Computed mean nearest-neighbour distance, band gap and density for crystals that contain boron

For this numerical experiment the mean nearest-neighbour distance, band gap and density of 16 crystals that contain boron were calculated with PBEsol+D3, using GPAW, and the results are collected in the following table.

| crystal | mean nearest-neighbour distance (Å) | band gap (eV) | density (g/cm³) |
|---|---|---|---|
| BN (zinc blende) | 1.558 | 4.304 | 3.541 |
| AlB3N4 (Amm2) | 1.596 | 3.035 | 3.436 |
| GaBN2 (P-4m2) | 1.707 | 2.905 | 5.303 |
| Ga3BN4 (P-43m) | 1.750 | 2.375 | 5.739 |
| GaBP2 (Cm) | 2.063 | 0.796 | 3.851 |
| BP (wurtzite) | 1.947 | 0.770 | 3.030 |
| AlBPN (P-6m2) | 1.825 | 0.714 | 2.321 |
| GaB2PN2 (I-4m2) | 1.771 | 0.679 | 4.337 |
| B2PN (P-4m2) | 1.723 | 0.258 | 3.239 |
| AlB3As4 (Amm2) | 2.119 | 0.253 | 4.739 |
| In2BAsP2 (Imm2) | 2.176 | 0.228 | 5.138 |
| AlB3P4 (Amm2) | 2.015 | 0.205 | 2.798 |
| AlB2SbP2 (P3m1) | 2.111 | 0.195 | 3.928 |
| GaBP2 (R3m) | 2.068 | 0.191 | 3.767 |
| AlB3Sb4 (Amm2) | 2.312 | 0.000 | 5.599 |
| BP (rock salt) | 2.136 | 0.000 | 3.560 |

The comparison of B2PN with AlB3As4 shows that a similar band gap (0.258 eV and 0.253 eV) can go along with a distinctly different mean nearest-neighbour distance (1.723 Å and 2.119 Å). The band gap and the mean nearest-neighbour distance broadly move in opposite directions, so that crystals whose band gap is larger usually have a smaller mean nearest-neighbour distance. Not all crystals follow the trend, as GaBP2 (Cm) and B2PN show. The band gap is larger for GaBP2 (Cm) (0.796 eV versus 0.258 eV), but the mean nearest-neighbour distance of GaBP2 (Cm), 2.063 Å, is larger than that of B2PN, 1.723 Å. If only the 7 crystals that contain nitrogen are considered, the average band gap is 2.039 eV, whereas the other crystals give an average of 0.293 eV.